For each of 9 crystals that contain gold, the table gives the volume per atom, transverse speed of sound and Young's modulus, computed with MACE-MPA-0 using the MACE 0.3.16 code. These results do not reveal whether each crystal can be produced in practice. A few of them exist only on paper.

| crystal | volume per atom (Å³) | transverse speed of sound (km/s) | Young's modulus (GPa) |
|---|---|---|---|
| MgHf4Al6Au (C2/m) | 17.9 | 3.111 | 204.89 |
| Ti2CoAuGe2 (Pmn2_1) | 15.4 | 2.635 | 165.11 |
| NiAu2PdSi4 (Pm) | 15.1 | 1.889 | 90.35 |
| NiAuBi2 (P-3m1) | 23.1 | 1.485 | 71.71 |
| CuAuSn2 (Pnnm) | 21.7 | 1.453 | 55.33 |
| FeAu7 (Fm-3m) | 17.6 | 1.085 | 56.71 |
| NaAuO (Cmme) | 19.3 | 0.890 | 15.24 |
| ZnGaAu (half-Heusler) | 19.3 | 0.878 | 21.31 |
| Cu3AuO2 (R-3m) | 14.3 | 0.747 | 13.40 |

- Plotting the Young's modulus against the volume per atom for these crystals would give a scatter with no clear trend.
- MgHf4Al6Au (17.9 Å³) and FeAu7 (17.6 Å³) are a near match in volume per atom. In Young's modulus, however, they stand well apart, at 204.89 GPa and 56.71 GPa.
- Of all the crystals here, NiAuBi2 has the largest volume per atom, at 23.1 Å³, and Cu3AuO2 the smallest volume per atom, at 14.3 Å³.